Here are 8 films with (11-20) faces, each with its electron affinity, minimum direct gap and ionisation energy. The numbers come from calculations with HSE06+D3(BJ)-ATM, run in the unnamed plane-wave code. These calculations start from structures relaxed with PBE.

\begin{tabular}{lrrrrr}
\hline
crystal & crystal structure & film & electron affinity (eV) & minimum direct gap (eV) & ionisation energy (eV) \\
\hline
InGaZnO4(11-20) & R3m & 6.7 Å & 4.285 & 3.13 & 7.32 \\
CdHgTeS(11-20) & R3m & 8.9 Å & 4.218 & 1.71 & 5.92 \\
GaInSb2(11-20) & R3m & 11.4 Å & 3.873 & 0.98 & 4.86 \\
Al3In2Sb5(11-20) & R3m & 9.0 Å & 3.781 & 1.68 & 5.13 \\
GaIn3As4(11-20) & R3m & 4.3 Å & 3.446 & 2.25 & 5.56 \\
Zn2SeS(11-20) & P3m1 & 9.9 Å & 3.392 & 3.15 & 6.54 \\
Mg3ZnO4(11-20) & R-3m & 4.5 Å & 3.115 & 2.02 & 5.13 \\
LaY4N5(11-20) & R-3m & 3.5 Å & 1.521 & 1.44 & 2.96 \\
\hline
\end{tabular}

As a rule, the ionisation energy is higher where the minimum direct gap is larger. GaIn3As4(11-20) and CdHgTeS(11-20) go against this tendency. GaIn3As4(11-20) has the larger minimum direct gap, 2.25 eV against 1.71 eV. Yet its ionisation energy is lower, 5.56 eV against 5.92 eV. Crystals that contain zinc number 3 here. They have a mean minimum direct gap of 2.77 eV, while the others have one of 1.61 eV.